## The gap between filled and empty levels and maximum atomic spin moment of point defects in crystals that contain hydrogen, calculated

Listed below are 13 point defects in crystals that contain hydrogen with their gap between filled and empty levels and maximum atomic spin moment. All values were calculated with HSE06@PBE, using GPAW 26.7.0. Geometries come from an earlier relaxation with PBEsol.

| crystal | crystal structure | defect | gap between filled and empty levels (eV) | max. spin moment of an atom (μB) |
|---|---|---|---|---|
| NaAl3H6Se2O14 | R-3m | H vacancy, cell of 25 atoms | 2.62 | 0.432 |
| CsHClF | Ima2 | S-doped, cell of 32 atoms | 2.13 | 0.425 |
| KH2Br3O | Pc | Br vacancy (site 3 of 3), cell of 27 atoms | 2.03 | 0.323 |
| CsHSO4 | P2_1/c | N-doped, cell of 28 atoms | 2.93 | 0.276 |
| AlHO2 | Pmn2_1 | H interstitial, cell of 33 atoms | 3.33 | 0.254 |
| LaYH2O4 | Pm | H interstitial, cell of 33 atoms | 2.41 | 0.181 |
| LiHS | Ama2 | Pb-doped, cell of 48 atoms | 1.04 | 0.151 |
| KMgH3 | cubic perovskite | H vacancy, cell of 39 atoms | 1.06 | 0.034 |
| Sr3CaHF7 | Amm2 | F vacancy (site 4 of 5), cell of 23 atoms | 1.26 | 0.030 |
| RbMgHBr2 | Pmmm | Br vacancy, cell of 29 atoms | 1.09 | 0.025 |
| Mg3H3N | Pm-3m | H vacancy, cell of 55 atoms | 1.62 | 0.019 |
| BaHCl | P4/nmm | Cl vacancy, cell of 23 atoms | 1.07 | 0.015 |
| RbH | rock salt | H vacancy, cell of 31 atoms | 0.96 | 0.015 |

Taking the 5 crystals that contain oxygen, the maximum atomic spin moment averages 0.293 μB, against 0.089 μB for the remainder. On the whole, the gap between filled and empty levels is larger where the maximum atomic spin moment is larger.

Pb-doped LiHS goes against this. Its maximum atomic spin moment is larger than that of the H vacancy in Mg3H3N (0.151 μB against 0.019 μB), yet its gap between filled and empty levels is smaller (1.04 eV against 1.62 eV). A further exception is S-doped CsHClF against the H interstitial in AlHO2. Its maximum atomic spin moment is larger, 0.425 μB to 0.254 μB, but its gap between filled and empty levels, 2.13 eV, is smaller than the 3.33 eV of the H interstitial in AlHO2.